Computed maximum atomic spin moments of crystals of three elements

The values in the table were obtained from HSEsol calculations in VASP 6.6.1 and cover the maximum atomic spin moments of 16 crystals of three elements. The geometries came from an earlier relaxation with PBEsol. No calculation was needed for the mean atomic mass, which followed from the formula.

| crystal | mean atomic mass (u) | max. spin moment of an atom (μB) |
|---|---|---|
| MgFeF4 (Cmmm) | 26 | 3.8 |
| MnCr2O4 (I4_1md) | 32 | 4.5 |
| NbVO4 (Pc) | 35 | 1.8 |
| NbVO4 (Pmma) | 35 | 1.7 |
| MnGa2O4 (spinel) | 37 | 4.5 |
| TaV3O8 (Amm2) | 38 | 1.7 |
| Zn5CoO6 (P3m1) | 40 | 2.7 |
| Li2CrSe2 (P-4m2) | 45 | 3.9 |
| VNiSi (half-Heusler) | 46 | 1.1 |
| EuSiN2 (P3m1) | 52 | 6.7 |
| CsCuCl3 (P6_3/mmc) | 61 | 0.5 |
| Rb4MoS4 (P-43m) | 63 | 1.5 |
| CsTiBr3 (P6_3/mmc) | 84 | 0.8 |
| VPtSi (half-Heusler) | 91 | 1.2 |
| MnCdTe2 (Cm) | 106 | 4.4 |
| BaMnSb2 (I4/mmm) | 109 | 4.2 |

In this table, the mean atomic mass and the maximum atomic spin moment showed no clear relation. We compared the 4 crystals that contain manganese with the rest: their mean maximum atomic spin moment was 4.4 μB, compared with 2.3 μB for the others.